## A table of gap between filled and empty levels and defect formation energy for point defects in crystals that contain selenium

We report the gap between filled and empty levels and defect formation energy of 13 point defects in crystals that contain selenium, calculated at the PBE+D3(BJ) level with ABINIT 10.8.3.

<table>
<tr><th>crystal</th><th>crystal structure</th><th>defect</th><th>gap between filled and empty levels (eV)</th><th>defect formation energy (eV)</th></tr>
<tr><td>Al4SeS3</td><td>P3m1</td><td>Se interstitial, cell of 33 atoms</td><td>1.1</td><td>-0.2</td></tr>
<tr><td>Al2SeS</td><td>P-6m2</td><td>S vacancy, +1.5% biaxial strain in the (0001) plane, cell of 31 atoms</td><td>0.7</td><td>4.1</td></tr>
<tr><td>Se5S</td><td>C2</td><td>S-on-Se antisite (site 2 of 3), cell of 36 atoms</td><td>0.6</td><td>0.0</td></tr>
<tr><td>Ga2TeSe</td><td>Cm</td><td>Te vacancy (site 2 of 3), cell of 35 atoms</td><td>0.6</td><td>2.3</td></tr>
<tr><td>Sn3Se5S</td><td>P3m1</td><td>S-on-Se antisite (site 2 of 5), cell of 36 atoms</td><td>0.5</td><td>-0.3</td></tr>
<tr><td>Sn4Se3S5</td><td>Cm</td><td>S vacancy (site 5 of 5), cell of 23 atoms</td><td>0.4</td><td>1.7</td></tr>
<tr><td>GaIn3Te2Se2</td><td>P3m1</td><td>Se-on-Te antisite (next to 3 In), cell of 32 atoms</td><td>0.1</td><td>-0.5</td></tr>
<tr><td>GeSn2Se6</td><td>C2/m</td><td>Ge-on-Se antisite (next to 1 Ge and 2 Sn), cell of 27 atoms</td><td>0.0</td><td>0.3</td></tr>
<tr><td>SnSeS</td><td>P6_3mc</td><td>S interstitial, +1.6% biaxial strain in the (0001) plane, cell of 25 atoms</td><td>0.0</td><td>0.9</td></tr>
<tr><td>Bi3Te2Se</td><td>P3m1</td><td>Bi vacancy (site 2 of 6), cell of 35 atoms</td><td>0.0</td><td>1.9</td></tr>
<tr><td>BiSeBr</td><td>Pnma</td><td>Bi vacancy, cell of 23 atoms</td><td>0.0</td><td>2.9</td></tr>
<tr><td>BiSbTe2Se</td><td>Cm</td><td>Bi vacancy (next to 1 Se and 5 Te), cell of 29 atoms</td><td>0.0</td><td>1.9</td></tr>
<tr><td>Sb2TeSe2</td><td>R3m</td><td>Sb-on-Se antisite (6-fold site), +3% biaxial strain in the (0001) plane, cell of 35 atoms</td><td>0.0</td><td>1.2</td></tr>
</table>

The highest defect formation energy in the table belongs to the S vacancy in Al2SeS (4.1 eV), the lowest to the Se-on-Te antisite in GaIn3Te2Se2 (-0.5 eV). We see no systematic dependence of gap between filled and empty levels on defect formation energy here. Among the 3 crystals that contain bismuth, the mean defect formation energy is 2.2 eV. For all others it is 0.9 eV.